We list 8 crystals that contain zinc in the table below. Each row shows the net spin moment per atom and volume per atom of one crystal. These values were computed with rev-vdW-DF2 in VASP.

| crystal | structure | net moment per atom (μB) | volume per atom (Å³) |
|---|---|---|---|
| ZnCdCuO3 | P4mm | 0.016 | 13.0 |
| Zn2Cu3Ge3O8 | P4mm | 0.011 | 13.8 |
| TiZn2 | cubic Laves | 0.364 | 14.9 |
| MnZnPBr | R3m | 1.229 | 20.5 |
| Zn3CrTl2Se4 | P-4m2 | 0.409 | 23.6 |
| Zn2CrSe4 | P-42m | 0.286 | 25.6 |
| MnZnBr4 | P2/m | 0.833 | 25.8 |
| Eu2ZnSe3 | I4/mmm | 2.254 | 26.0 |

As a rule, a larger net spin moment per atom goes with a larger volume per atom in this table. MnZnPBr and Zn2CrSe4 form an exception. MnZnPBr has the larger net spin moment per atom of the two, with 1.229 μB against 0.286 μB. Its volume per atom, however, is smaller, with 20.5 Å³ against 25.6 Å³.